## Crystals of space group Pmm2: density, formation energy and mean nearest-neighbour distance

Here are 18 crystals of space group Pmm2. The density, formation energy and mean nearest-neighbour distance in each row come from PBE calculations run in Quantum ESPRESSO 7.5.

| crystal | density (g/cm³) | formation energy (eV/atom) | mean nearest-neighbour distance (Å) |
|---|---|---|---|
| AuSn2PO6 | 6.9 | -0.94 | 1.9848 |
| Ga4AsN3 | 5.8 | -0.22 | 2.0505 |
| AlGaPN | 3.8 | -0.48 | 2.0848 |
| Ba2HgGeO5 | 6.5 | -1.67 | 2.1281 |
| Nb7MoN8 | 8.4 | -1.03 | 2.1989 |
| PdPtS2 | 7.9 | -0.40 | 2.3343 |
| Be2Cd2TeSe3 | 5.2 | -0.54 | 2.4102 |
| Al3SbAsP3 | 3.2 | -0.25 | 2.4497 |
| AlGaIn2As4 | 4.9 | -0.31 | 2.5441 |
| Al4NiCu2Pt | 7.6 | -0.50 | 2.5524 |
| Hf2Ti3Nb3Si8 | 6.5 | -0.43 | 2.6122 |
| ZrHfTi3W3Si8 | 7.9 | -0.31 | 2.6233 |
| NiAgMo2 | 10.0 | 0.34 | 2.6662 |
| Rh3Ir | 14.6 | 0.03 | 2.7063 |
| NiAg2PtMo4 | 11.5 | 0.23 | 2.7071 |
| Hg8Te6SeS | 7.4 | -0.14 | 2.7683 |
| In3Au3Sb2 | 9.3 | -0.05 | 2.8023 |
| In3Ag3Sb2 | 7.1 | 0.06 | 2.8520 |

- Crystals with a larger mean nearest-neighbour distance mostly have a higher formation energy too.
- Al4NiCu2Pt and Ga4AsN3 go against this. Al4NiCu2Pt has the larger mean nearest-neighbour distance, 2.5524 Å to 2.0505 Å, while its formation energy of -0.50 eV/atom is lower than the -0.22 eV/atom of Ga4AsN3.
- The 3 crystals that contain silver have a mean formation energy of 0.21 eV/atom. The others average -0.48 eV/atom.